Calculated volume per atom and maximum atomic spin moment of crystals that contain cobalt

The table below lists the volume per atom and maximum atomic spin moment of 9 crystals that contain cobalt, all calculated with r2SCAN+rVV10 in the unnamed code.

| crystal | volume per atom (Å³) | max. spin moment of an atom (μB) |
|---|---|---|
| MgCoO3 (R-3) | 9.228 | 0.7 |
| Co2B (antifluorite) | 9.271 | 1.1 |
| CoCu (CsCl type) | 11.016 | 1.8 |
| CoF2 (rutile) | 11.417 | 2.6 |
| MnFe4Co3 (Im-3m) | 11.429 | 2.9 |
| Fe7Co (Fm-3m) | 11.808 | 2.9 |
| Al2CoAg (P4/mmm) | 13.668 | 0.8 |
| BaCo2O3 (Cmmm) | 14.472 | 1.0 |
| CoI2 (CdI2 type) | 30.755 | 2.5 |

The maximum atomic spin moment does not follow the volume per atom in any recognizable way across these crystals.